**Calculated distance to the site's neighbours and density of states near the Fermi level of point defects in crystals that contain aluminium**

We calculated the distance to the site's neighbours and density of states near the Fermi level of 12 point defects in crystals that contain aluminium with r2SCAN, using the unnamed plane-wave code, and collected the results in the table.

| crystal | crystal structure | defect | mean distance to neighbours (Å) | DOS within 0.4 eV of the Fermi level (states/eV per atom) |
|---|---|---|---|---|
| Al4Ga3As4N3 | Imm2 | 12.5% Si | 2.383 | 0.112 |
| Al5FeCu4 | P4/mmm | Co-doped, cell of 40 atoms | 2.451 | 0.252 |
| TaAl5Rh4 | P4/mmm | Zn-doped, cell of 40 atoms | 2.587 | 0.272 |
| AlAs | NiAs type | Ga-doped, cell of 48 atoms | 2.654 | 0.195 |
| Al2Ir | P4/mmm | Ag-doped, cell of 24 atoms | 2.657 | 0.324 |
| AlPt | P2_13 | 3.12% Mn | 2.712 | 0.163 |
| MnAlGe | P4/nmm | In-doped, cell of 24 atoms | 2.721 | 0.369 |
| Al3Ru2 | I4/mmm | Ga-doped, cell of 45 atoms | 2.774 | 0.284 |
| MnAl12 | Im-3 | In-doped, cell of 26 atoms | 2.852 | 0.288 |
| Al | I4/mmm | Mg-doped, cell of 36 atoms | 2.861 | 0.350 |
| ZrAl2Ga | I4/mmm | Zn-doped, cell of 36 atoms | 2.918 | 0.327 |
| Al2Cu | I4/mcm | 6.25% Li | 2.918 | 0.321 |

Crystals with a larger distance to the site's neighbours mostly have a higher density of states near the Fermi level as well. In-doped MnAlGe and Al2Cu with 6.25% Li break the rule: Al2Cu with 6.25% Li has a larger distance to the site's neighbours (2.918 Å against 2.721 Å) and still a lower density of states near the Fermi level (0.321 states/eV per atom against 0.369 states/eV per atom).

Likewise, AlPt with 3.12% Mn has a larger distance to the site's neighbours than Zn-doped TaAl5Rh4 (2.712 Å and 2.587 Å), while its density of states near the Fermi level is lower (0.163 states/eV per atom and 0.272 states/eV per atom). With 2.712 Å and 2.721 Å, AlPt with 3.12% Mn and In-doped MnAlGe are close in distance to the site's neighbours, yet their density of states near the Fermi level is quite different, 0.163 states/eV per atom and 0.369 states/eV per atom.